Here are volume per atom and density for 9 crystals of space group Amm2 that contain oxygen. All values come from PBE calculations run in the unnamed code.

| crystal | volume per atom (Å³) | density (g/cm³) |
|---|---|---|
| Zr2HfTaO8 | 11.31 | 8.194 |
| PbTiO3 | 13.08 | 7.696 |
| TaNbO5 | 14.09 | 5.956 |
| BaTiO3 | 13.40 | 5.782 |
| ZrGe3O8 | 11.37 | 5.321 |
| MgGeSnO5 | 12.30 | 4.990 |
| MgZn2CdO4 | 13.94 | 4.934 |
| TaNb2BiO10 | 18.10 | 4.822 |
| Ca2Ti2SO5 | 14.36 | 3.330 |

The volume per atom runs from 11.31 Å³ for Zr2HfTaO8 up to 18.10 Å³ for TaNb2BiO10. Volume per atom and density tend to move in opposite directions here: where the volume per atom is larger, the density is mostly lower. Not every pair follows it. For TaNbO5 the volume per atom is 14.09 Å³ and for MgGeSnO5 it is 12.30 Å³, but the density of TaNbO5 (5.956 g/cm³) is higher than that of MgGeSnO5 (4.990 g/cm³). TaNbO5 has the larger volume per atom, yet it is denser than MgGeSnO5. The reason is that its atoms are heavier on average, 50.55 u against 36.95 u, and density is mean atomic mass divided by volume per atom. For TaNbO5 and Ca2Ti2SO5 the volume per atom is close, 14.09 Å³ against 14.36 Å³. The density is not: 5.956 g/cm³ against 3.330 g/cm³.